Calculated formation energy and bulk modulus of crystals that contain arsenic

The following values of formation energy and bulk modulus for 15 crystals that contain arsenic are calculated, not measured. The calculations used PBEsol as implemented in the unnamed code. The mean atomic mass column is derived from the formula, not from the calculations.

```
crystal         structure  formation energy (eV/atom)  mean atomic mass (u)  bulk modulus (GPa)
Pb6As3P              R-3m                       0.191                   150                  44
GaIn2Sb2As           Imm2                      -0.105                   103                  49
AlGa2InSb3As           Cm                      -0.133                    90                  52
AlTlAsP              Pmm2                      -0.135                    84                  63
Al2In2BiAs3            Pm                      -0.173                    90                  55
AlGa5BiAs5           P3m1                      -0.225                    80                  63
GaInAs2               R3m                      -0.227                    84                  60
Al6GaBAs8            P3m1                      -0.270                    53                  75
AlGaIn2As4             Cm                      -0.271                    78                  63
Al2Ga2SbAs3          Amm2                      -0.280                    67                  65
Al2In3As5            Imm2                      -0.285                    77                  62
Mg3Ni3As4           P-43m                      -0.294                    55                  89
GaAs          zinc blende                      -0.316                    72                  69
AlGa5As3P3             Pm                      -0.378                    58                  77
Ag2AsO3F             C2/c                      -0.876                    51                  47
```

In terms of formation energy, Pb6As3P comes top with 0.191 eV/atom and Ag2AsO3F bottom with -0.876 eV/atom. The formation energy and the mean atomic mass tend to go up and down together across the table. GaAs does not follow this pattern: its mean atomic mass is higher than that of Al6GaBAs8 (72 u against 53 u), yet its formation energy is lower (-0.316 eV/atom against -0.270 eV/atom).